# Electron affinity and band gap computed for a set of films with (010) faces that contain phosphorus

Below are the calculated electron affinity and band gap of 11 films with (010) faces that contain phosphorus. The calculations used r2SCAN as implemented in the unnamed plane-wave code.

```
crystal	crystal structure	film	electron affinity (eV)	band gap (eV)
Ga2InAsP2(010)	Imm2	18.0 Å	4.35	0.894
AlGa2AsP2(010)	–	12 Å, As at the surface	4.19	1.445
Sr2ZnBiP(010)	P2_1/m	8.9 Å	2.98	1.089
MgGeP2(010)	Pna2_1	16.3 Å	4.02	1.631
CoP2(010)	P2_1/c	11.1 Å	5.10	0.228
Al6SbAs3P2(010)	Cm	12.1 Å	3.73	1.758
CdPbAsP(010)	Cc	12.9 Å	4.71	0.406
OsP2(010)	Pnnm	11.8 Å	4.83	0.725
SrCaZn4P4(010)	C2/m	4.0 Å	2.48	1.952
Al2Ga2AsP3(010)	Cm	5.9 Å	4.97	0.729
AlGa2In2P5(010)	Cm	6.0 Å	4.77	0.830
```

Of all the entries, CoP2(010) reaches the largest electron affinity and SrCaZn4P4(010) the smallest, with 5.10 eV and 2.48 eV respectively. There is a general tendency for a larger band gap to go with a smaller electron affinity. The tendency does not hold for MgGeP2(010) and Sr2ZnBiP(010). Although the band gap of MgGeP2(010) is larger (1.631 eV compared with 1.089 eV), its electron affinity of 4.02 eV is larger than the 2.98 eV of Sr2ZnBiP(010). Likewise, Al2Ga2AsP3(010) has the larger band gap when set against CdPbAsP(010), at 0.729 eV versus 0.406 eV, while its electron affinity, at 4.97 eV, is larger than the 4.71 eV of CdPbAsP(010).